Maximum gap near the Fermi level and substitution energy across point defects in crystals that contain lithium

The table lists maximum gap near the Fermi level and substitution energy for 14 point defects in crystals that contain lithium, calculated with PBE in Quantum ESPRESSO.

| crystal | crystal structure | defect | max. gap near the Fermi level (eV) | substitution energy (eV) |
|---|---|---|---|---|
| Li3N | P6/mmm | C-doped, +1% biaxial strain in the (0001) plane, cell of 32 atoms | 0.54 | 3.654 |
| Li4AgCl5 | R-3m | Hg-doped, cell of 30 atoms | 1.97 | 3.902 |
| LiTaO3 | R3c | W-doped, cell of 40 atoms | 2.94 | 3.495 |
| Li2ZrO3 | C2/c | Zn-doped, cell of 36 atoms | 3.78 | 4.032 |
| LiI | NiAs type | Se-doped, cell of 48 atoms | 4.08 | 2.020 |
| LiSn2SbO6 | R3 | Nb-doped, cell of 30 atoms | 1.24 | -2.855 |
| Li2TaNbO6 | R3 | Sn-doped, cell of 40 atoms | 3.46 | 6.253 |
| Li4TiO4 | Cmcm | Sc-doped, cell of 36 atoms | 4.39 | 2.856 |
| LiNbO3 | R3c | W-doped, cell of 40 atoms | 2.77 | 2.720 |
| LiCl | wurtzite | Se-doped, cell of 36 atoms | 3.79 | 3.434 |
| Li6ZnO4 | P4_2/nmc | Cu-doped, cell of 44 atoms | 2.52 | 2.317 |
| Li2S | Immm | Br-doped, +3.6% biaxial strain in the (110) plane, cell of 24 atoms | 2.96 | 1.873 |
| Li2Al3AgO6 | C2/m | Ga-doped, cell of 36 atoms | 2.28 | 2.986 |
| Na3Li3Bi2 | P-6m2 | Sb-doped, cell of 24 atoms | 0.21 | -0.319 |

The substitution energy ranges from -2.855 eV for Nb-doped LiSn2SbO6 to 6.253 eV for Sn-doped Li2TaNbO6. There is no evident relation between the substitution energy and the maximum gap near the Fermi level among the crystals listed.